The table lists the minimum direct gap and mean nearest-neighbour distance of 10 crystals that contain tantalum, calculated with revTPSS in VASP 6.6.1.

| crystal | minimum direct gap (eV) | mean nearest-neighbour distance (Å) |
|---|---|---|
| TaNbN2 (C2) | 0.62 | 2.210 |
| ScTaPb2O6 (P4/mmm) | 2.03 | 2.145 |
| TaCu3S4 (P-43m) | 2.38 | 2.331 |
| Ba2TaBiO6 (R-3) | 2.56 | 2.190 |
| LaTaO4 (P-4m2) | 2.59 | 2.170 |
| Mg2TaAlO6 (P4/mmm) | 2.62 | 1.990 |
| KTaO3 (cubic perovskite) | 2.78 | 2.172 |
| YTaO4 (P-4m2) | 2.82 | 2.109 |
| TaAlO4 (P-4m2) | 3.08 | 1.915 |
| Sr2TaAlO6 (Fm-3m) | 3.65 | 2.093 |

Mean nearest-neighbour distance and minimum direct gap broadly run against each other in this set, with a larger mean nearest-neighbour distance usually matched by a smaller minimum direct gap. The tendency does not hold for Ba2TaBiO6 and ScTaPb2O6. Although Ba2TaBiO6 has a larger mean nearest-neighbour distance (2.190 Å, against 2.145 Å for ScTaPb2O6), its minimum direct gap of 2.56 eV is larger than the 2.03 eV of ScTaPb2O6. The comparison of YTaO4 with Mg2TaAlO6 yields a further exception. Of the two, YTaO4 has the larger mean nearest-neighbour distance, 2.109 Å as opposed to 1.990 Å. Its minimum direct gap, however, is larger: 2.82 eV for YTaO4 against 2.62 eV for Mg2TaAlO6. In terms of minimum direct gap, Sr2TaAlO6 (3.65 eV) and TaNbN2 (0.62 eV) mark the two ends of the range.